For 9 crystals that contain aluminium, the volume per atom and density below were calculated with EAM in LAMMPS. The mean atomic mass needs no calculation of the crystal. The formula gives it.

```
crystal               mean atomic mass (u)  volume per atom (Å³)  density (g/cm³)
Al3Ag (P-6m2)                         47.2                  16.8              4.7
Al6Cu (C2/m)                          32.2                  14.9              3.6
Al2Co (antifluorite)                  37.6                  14.9              4.2
Al3Pt (Cu3Au type)                    69.0                  15.4              7.4
AlAg7 (Fm-3m)                         97.8                  17.0              9.6
Zr3Al (P6_3/mmc)                      75.2                  22.3              5.6
Al5Co (R-3c)                          32.3                  14.6              3.7
Al3Ag (C2/m)                          47.2                  16.7              4.7
Al4CuPt (I422)                        61.1                  16.2              6.3
```

The largest volume per atom belongs to Zr3Al, at 22.3 Å³, and the smallest volume per atom to Al5Co, at 14.6 Å³. As a tendency, the mean atomic mass is higher where the volume per atom is larger. Al3Ag (P-6m2) and Al3Pt go against it. Although the volume per atom of Al3Ag (P-6m2) (16.8 Å³) is larger than that of Al3Pt (15.4 Å³), its mean atomic mass (47.2 u) is lower than the 69.0 u of Al3Pt.